The values in the table below are the volume per atom and elastic constant C12 of 10 crystals of space group R-3m, calculated with PBE using GPAW.

| crystal | volume per atom (Å³) | C12 (GPa) |
|---|---|---|
| AgAu | 17.97 | 97.14 |
| SiC | 11.15 | 74.70 |
| CaPbF4 | 15.95 | 55.74 |
| Si5PbN8 | 9.64 | 128.32 |
| YAgS2 | 21.56 | 52.64 |
| BaPbF4 | 19.19 | 45.37 |
| TaNbAl2Fe4 | 12.97 | 127.58 |
| InP | 26.51 | 32.44 |
| AlAgO2 | 11.44 | 80.15 |
| SrPbF4 | 17.36 | 47.42 |

The elastic constant C12 tends to move opposite to the volume per atom, in the sense that crystals whose volume per atom is larger mostly have a lower elastic constant C12. An example that does not follow the pattern is AgAu, whose volume per atom of 17.97 Å³ exceeds the 11.15 Å³ of SiC, while the elastic constant C12 of AgAu (97.14 GPa) is higher than that of SiC (74.70 GPa). Take CaPbF4 55.74 GPa, SrPbF4 47.42 GPa, BaPbF4 45.37 GPa, where one element moves down its group and the rest stay the same. The elastic constant C12 goes down at every step. If you separate out the 3 crystals that contain fluorine, their mean elastic constant C12 is 49.51 GPa, against 84.71 GPa for the remaining ones.